Each row is one of 13 crystals of space group R3m. The columns hold the density, longitudinal speed of sound and Young's modulus. We calculated them in VASP with PBEsol.

| crystal | density (g/cm³) | longitudinal speed of sound (km/s) | Young's modulus (GPa) |
|---|---|---|---|
| LuAlO3 | 7.3 | 6.45 | 223.2 |
| Al3In2As5 | 4.6 | 4.89 | 85.4 |
| ZnAlSbS | 4.2 | 4.72 | 71.1 |
| AlGa2In2As5 | 5.1 | 4.54 | 82.9 |
| TlSiP | 6.0 | 4.27 | 87.3 |
| AlGa4Sb5 | 5.3 | 4.20 | 77.0 |
| Zn5Te3Se2 | 5.6 | 3.98 | 65.9 |
| MgCd3Te2S2 | 4.9 | 3.69 | 39.1 |
| Cd2TeS | 5.5 | 3.55 | 40.9 |
| Cd5Te2SeS2 | 5.5 | 3.55 | 40.2 |
| Cd4HgSe4S | 6.0 | 3.50 | 41.2 |
| Hg5TeSeS3 | 7.8 | 3.03 | 38.7 |
| Li3NbTe3S | 3.4 | 2.14 | 11.8 |

The density spans a range from 3.4 g/cm³ for Li3NbTe3S to 7.8 g/cm³ for Hg5TeSeS3. In this table, the Young's modulus and the density show no clear relation. Among the crystals that contain selenium, 4 in all, the mean density is 6.2 g/cm³. Among the others it is 5.1 g/cm³. MgCd3Te2S2 (39.1 GPa) and Hg5TeSeS3 (38.7 GPa) are nearly level in the Young's modulus. In the density they are clearly apart, at 4.9 g/cm³ and 7.8 g/cm³.